Each row holds one of 11 crystals that contain niobium. The columns give bulk modulus, Young's modulus and volume per atom. The values come from calculations with MACE-MPA-0 in MACE 0.3.16.

<table>
<tr><th>crystal</th><th>structure</th><th>bulk modulus (GPa)</th><th>Young's modulus (GPa)</th><th>volume per atom (Å³)</th></tr>
<tr><td>Hf2Ti2NbN5</td><td>Imm2</td><td>262</td><td>307.0</td><td>10.8</td></tr>
<tr><td>Zr3NbW2N6</td><td>Cm</td><td>270</td><td>265.4</td><td>11.6</td></tr>
<tr><td>TiNb2SiC4</td><td>P3m1</td><td>154</td><td>124.3</td><td>13.0</td></tr>
<tr><td>YMg2NbO6</td><td>Cc</td><td>98</td><td>88.6</td><td>13.6</td></tr>
<tr><td>Ba2NbFeO6</td><td>Fm-3m</td><td>145</td><td>176.4</td><td>13.9</td></tr>
<tr><td>Ta2NbSi6</td><td>C222</td><td>246</td><td>383.0</td><td>14.5</td></tr>
<tr><td>TaNb2CoRu8</td><td>Cm</td><td>257</td><td>270.5</td><td>14.7</td></tr>
<tr><td>Ti2Nb2CoRu3</td><td>Fmmm</td><td>203</td><td>133.9</td><td>15.0</td></tr>
<tr><td>BaSrNbO4</td><td>I4mm</td><td>99</td><td>84.0</td><td>15.9</td></tr>
<tr><td>TaNbW</td><td>Amm2</td><td>239</td><td>171.3</td><td>17.5</td></tr>
<tr><td>HfNbO4</td><td>Pmn2_1</td><td>87</td><td>44.7</td><td>20.5</td></tr>
</table>

Of the crystals in the table, Ta2NbSi6 has the highest Young's modulus, at 383.0 GPa. The lowest Young's modulus belongs to HfNbO4, at 44.7 GPa. The table shows a tendency. As the Young's modulus grows, the bulk modulus mostly grows as well. Compare Ta2NbSi6 with Zr3NbW2N6. The Young's modulus of Ta2NbSi6 is higher: 383.0 GPa against 265.4 GPa. The bulk modulus of Ta2NbSi6 is lower: 246 GPa against 270 GPa. Crystals that contain oxygen number 4. Their Young's modulus averages 98.4 GPa. The rest average 236.5 GPa.